Calculated work function and density of states near the Fermi level of films that contain selenium

The table lists the work function and density of states near the Fermi level of 7 films that contain selenium, calculated with r2SCAN+SOC in the unnamed plane-wave code. The structures used here come from an earlier relaxation with PBE.

```
crystal         crystal structure                     film  work function (eV)  DOS within 0.2 eV of the Fermi level (states/eV per atom)
AgSe(110)                       –  10 Å, Se at the surface                6.03                                                       0.91
Cu2TeSe(11-20)              P-6m2                   10.1 Å                5.23                                                       0.55
Pt3Te4Se2(010)                 Cm                    7.9 Å                4.90                                                       0.47
Ag5Se3Br2(110)                  –  10 Å, Br at the surface                6.04                                                       0.74
Ag5Se3S2(110)                   –   10 Å, S at the surface                6.06                                                       0.95
Ir5Se2O8(100)                   –  11 Å, Se at the surface                5.15                                                       0.61
Ag5Te2Se3(110)                  –  10 Å, Te at the surface                5.55                                                       0.83
```

There is a general trend in the table. When the work function is larger, the density of states near the Fermi level is in most cases higher as well. Compare Cu2TeSe(11-20) with Ir5Se2O8(100): the work function is larger for Cu2TeSe(11-20) (5.23 eV) than for Ir5Se2O8(100) (5.15 eV), while the density of states near the Fermi level of Cu2TeSe(11-20) (0.55 states/eV per atom) is lower than that of Ir5Se2O8(100) (0.61 states/eV per atom). This is an exception to the tendency. Although Ag5Se3Br2(110) and Ag5Se3S2(110) are nearly equal in work function, 6.04 eV against 6.06 eV, they differ clearly in density of states near the Fermi level, 0.74 states/eV per atom against 0.95 states/eV per atom.